Here we have 8 crystals that contain oxygen, and for each one the formation energy, band gap and mean nearest-neighbour distance were calculated with HSE06, using VASP.

```
crystal,formation energy (eV/atom),band gap (eV),mean nearest-neighbour distance (Å)
HfO2 (Pca2_1),-3.733,6.01,2.0521
Ti3SiO8 (P3m1),-3.131,5.11,1.7175
BaSrSnO4 (Cmc2_1),-2.451,4.44,2.1901
ScAuO2 (R-3m),-2.363,3.00,2.0612
CaSnO3 (R-3),-2.341,4.86,2.1008
ScTaSn2O6 (Fm-3m),-2.288,2.77,2.1619
CaSn2PbO6 (P4/mmm),-1.777,3.43,2.1868
InBiO3 (Cm),-1.362,3.72,2.0867
```

Of all the crystals here, the band gap is largest for HfO2 (6.01 eV) and smallest for ScTaSn2O6 (2.77 eV). If you sort by formation energy, the band gaps tend to drop as you go, so a higher formation energy mostly goes with a smaller band gap. An exception is InBiO3: its formation energy is higher than that of ScAuO2 (-1.362 eV/atom against -2.363 eV/atom), yet its band gap is larger (3.72 eV against 3.00 eV). The formation energy of ScAuO2 is -2.363 eV/atom and that of CaSnO3 is -2.341 eV/atom, about the same. Their band gaps, though, come out quite different: 3.00 eV and 4.86 eV.